## Films that contain fluorine: calculated electron affinity and band gap

This table gives the electron affinity and band gap for 8 films that contain fluorine. The values come from calculations with r2SCAN, done in VASP 6.6.1.

| crystal | crystal structure | film | electron affinity (eV) | band gap (eV) |
|---|---|---|---|---|
| NaMoF6(001) | Fm-3m | 4.2 Å | 5.331 | 0.688 |
| AgHF2(11-20) | R-3m | 3.7 Å | 3.651 | 2.952 |
| NaBiF4(11-20) | R-3m | 6.0 Å | 2.258 | 4.193 |
| GaInF6(11-20) | R-3 | 7.8 Å | 5.860 | 4.238 |
| LaOF(0001) | R-3m | 6.7 Å | 1.081 | 4.699 |
| KAsF6(11-20) | R-3 | 7.4 Å | 3.630 | 6.503 |
| Cs2SiF6(110) | Fm-3m | 9.4 Å | 0.796 | 7.421 |
| NaBF4(001) | Cmcm | 10.4 Å | 0.886 | 8.885 |

The table shows an inverse link. A larger band gap mostly comes with a smaller electron affinity. Compare GaInF6(11-20) with AgHF2(11-20). The band gap is larger for GaInF6(11-20) (4.238 eV) than for AgHF2(11-20) (2.952 eV). Still, the electron affinity of GaInF6(11-20) is larger, at 5.860 eV against 3.651 eV. For NaBiF4(11-20) and GaInF6(11-20), the band gap is nearly the same, 4.193 eV against 4.238 eV. The electron affinity differs clearly, 2.258 eV against 5.860 eV.